This table gives calculated values of the density, elastic constant C11, longitudinal speed of sound and Poisson's ratio for 7 crystals of three elements. All calculations were carried out with SevenNet-l3i5 in SevenNet.

```
crystal	structure	density (g/cm³)	C11 (GPa)	longitudinal speed of sound (km/s)	Poisson's ratio
AlCoRu	half-Heusler	6.70	210.00	5.54	0.436
Ca3MgO	Pm-3m	2.09	48.82	5.25	0.232
Al2PbC2	P-3m1	6.40	230.86	5.00	0.332
AlInAs2	P-4m2	4.56	96.17	4.49	0.304
Be3CdTe4	P-43m	5.14	63.70	3.77	0.288
ThPdSn	half-Heusler	9.64	136.98	3.60	0.368
InAu2Pd	P3m1	13.69	94.95	2.95	0.414
```

On the whole, the Poisson's ratio is higher where the density is higher. The trend does not hold everywhere. Compare Be3CdTe4 and AlInAs2, with a density of 5.14 g/cm³ and 4.56 g/cm³ respectively. Although Be3CdTe4 has the higher density, its Poisson's ratio of 0.288 is lower than the 0.304 found for AlInAs2.